Band gap and formation energy for crystals of space group C2/m that contain aluminium: calculated values

Below, the band gap and formation energy are listed for 10 crystals of space group C2/m that contain aluminium. These values were obtained from calculations with PBE in SIESTA. The mean atomic mass in the table was not calculated but follows from the formula of each crystal. As is usual for PBE, the calculated band gaps are expected to be smaller than measured ones.

```
crystal   band gap (eV)  formation energy (eV/atom)  mean atomic mass (u)
ScAlN2             0.78                     -1.6704                  25.0
Al4Ir3             0.00                     -0.4673                  97.8
SrAl2Ga2           0.00                     -0.3681                  56.2
LaY3Al8            0.00                     -0.5259                  51.8
Al5Cu4Ag           0.00                     -0.1622                  49.7
AlGaS3             1.28                     -0.8893                  38.6
YAl3N4             1.77                     -1.3319                  28.2
Ti3Al4             0.00                     -0.2676                  35.9
Sc4Al3N7           0.62                     -1.7787                  25.6
Al3InN4            2.88                     -0.8742                  31.5
```

A mean band gap of 1.51 eV is found for the 4 crystals that contain nitrogen, compared with 0.21 eV for the rest. The band gap and the formation energy broadly run in opposite directions: the crystals with a larger band gap mostly have a lower formation energy. Against this tendency, Al3InN4 has a larger band gap than Sc4Al3N7 (2.88 eV against 0.62 eV) and still a higher formation energy (-0.8742 eV/atom against -1.7787 eV/atom).